# Crystals of three elements: formation energy, band gap, minimum optical phonon frequency and maximum zone-centre phonon frequency without LO shift

Below are the formation energy, band gap, minimum optical phonon frequency and maximum zone-centre phonon frequency without LO shift for 10 crystals of three elements. All values were calculated with rVV10 using VASP.

| crystal | structure | formation energy (eV/atom) | band gap (eV) | min. optical phonon at Γ (cm⁻¹) | max. phonon at Γ, no LO shift (cm⁻¹) |
|---|---|---|---|---|---|
| Tl4BiSb3 | I4/mmm | 0.0499 | 0.00 | -82.5 | 83 |
| TiMo3Se8 | P-6m2 | -0.6665 | 0.00 | 14.2 | 324 |
| TiMo3S8 | P-6m2 | -1.0333 | 0.00 | 14.3 | 437 |
| TaWS4 | P-6m2 | -1.0025 | 0.00 | 19.3 | 399 |
| NbWSe4 | P-6m2 | -0.6088 | 0.00 | 20.3 | 294 |
| NbWTe4 | P-6m2 | -0.1548 | 0.00 | 20.7 | 242 |
| NbWS4 | P-6m2 | -1.0119 | 0.00 | 22.4 | 398 |
| PdSeS | P2_1/c | -0.2964 | 0.00 | 31.0 | 400 |
| Ga2CuS4 | P-3m1 | -0.5926 | 0.00 | 35.9 | 410 |
| CdCoSe2 | P-4m2 | -0.0090 | 0.00 | 41.8 | 191 |

Looking at the minimum optical phonon frequency column, the highest value belongs to CdCoSe2 (41.8 cm⁻¹) and the lowest to Tl4BiSb3 (-82.5 cm⁻¹). For these crystals, the minimum optical phonon frequency does not follow the formation energy in any clear way.

Should the phonon table contain a negative frequency, read it as an imaginary frequency. The structure is then not stable in the form that was computed.